# Substitution energy and change in volume per atom of chlorine-doped crystals

We calculated substitution energy and change in volume per atom for 13 chlorine-doped crystals with PET-OMat-S+D3(BJ), using UPET, and put the results in the table below.

```
crystal     crystal structure                      defect  substitution energy (eV)  change in volume (%)
Ga2In2Se3S               P3m1  Cl-doped, cell of 32 atoms                     0.164                 1.746
SrSe                rock salt  Cl-doped, cell of 32 atoms                    -0.256                -0.574
HfSnSeS3                 P3m1  Cl-doped, cell of 24 atoms                    -0.296                -0.530
InSe                      R3m  Cl-doped, cell of 28 atoms                    -0.399                 0.481
ZrHfSe2S2               P-3m1  Cl-doped, cell of 24 atoms                    -0.491                -0.218
Hf4SeS7                  P3m1  Cl-doped, cell of 36 atoms                    -0.545                -0.188
SnSeS                    P3m1  Cl-doped, cell of 24 atoms                    -0.550                 0.592
ZrHfS4                  P-3m1  Cl-doped, cell of 24 atoms                    -0.632                -0.644
Ga2TeSe                 P-6m2  Cl-doped, cell of 32 atoms                    -0.719                -0.859
ZrS2                CdI2 type  Cl-doped, cell of 27 atoms                    -0.814                -0.489
Li3PSeS3                   Cm  Cl-doped, cell of 64 atoms                    -0.872                 0.176
Hf2TiSe3S3               P3m1  Cl-doped, cell of 36 atoms                    -1.091                -0.015
K3SbSe4                   R3c  Cl-doped, cell of 32 atoms                    -1.464                -0.131
```

The range of substitution energy runs from -1.464 eV for Cl-doped K3SbSe4 up to 0.164 eV for Cl-doped Ga2In2Se3S. Between change in volume per atom and substitution energy there's no clear relation in this table. The defect energies are for neutral defects, with atoms exchanged with the pure elements.